## Table of density of states near the Fermi level and distance to the site's neighbours for point defects in crystals that contain titanium

For 6 point defects in crystals that contain titanium, the table gives the density of states near the Fermi level and distance to the site's neighbours as calculated with optPBE-vdW in VASP.

```json
[
  {"crystal": "Ti", "crystal structure": "hcp", "defect": "Al-doped, cell of 36 atoms", "DOS within 0.4 eV of the Fermi level (states/eV per atom)": 1.30, "mean distance to neighbours (Å)": 2.8785},
  {"crystal": "Ti2In5", "crystal structure": "P4/mbm", "defect": "Mg-doped, cell of 28 atoms", "DOS within 0.4 eV of the Fermi level (states/eV per atom)": 0.75, "mean distance to neighbours (Å)": 3.0810},
  {"crystal": "Ti3In", "crystal structure": "P6_3/mmc", "defect": "Zn-doped, cell of 24 atoms", "DOS within 0.4 eV of the Fermi level (states/eV per atom)": 1.34, "mean distance to neighbours (Å)": 2.8949},
  {"crystal": "TiAl3", "crystal structure": "Cu3Au type", "defect": "Nb-doped, cell of 32 atoms", "DOS within 0.4 eV of the Fermi level (states/eV per atom)": 0.57, "mean distance to neighbours (Å)": 2.8374},
  {"crystal": "TiPd2", "crystal structure": "I4/mmm", "defect": "Ni-doped, cell of 27 atoms", "DOS within 0.4 eV of the Fermi level (states/eV per atom)": 0.68, "mean distance to neighbours (Å)": 2.8935},
  {"crystal": "Ti2GaN", "crystal structure": "P6_3/mmc", "defect": "12.5% C", "DOS within 0.4 eV of the Fermi level (states/eV per atom)": 0.45, "mean distance to neighbours (Å)": 2.1051}
]
```

The distance to the site's neighbours ranges from 2.1051 Å for Ti2GaN with 12.5% C to 3.0810 Å for Mg-doped Ti2In5. Most crystals that have a higher density of states near the Fermi level also show a larger distance to the site's neighbours. The tendency does not hold for Al-doped Ti and Mg-doped Ti2In5. With 1.30 states/eV per atom against 0.75 states/eV per atom, Al-doped Ti has the higher density of states near the Fermi level, yet its distance to the site's neighbours (2.8785 Å) is smaller than that of Mg-doped Ti2In5 (3.0810 Å).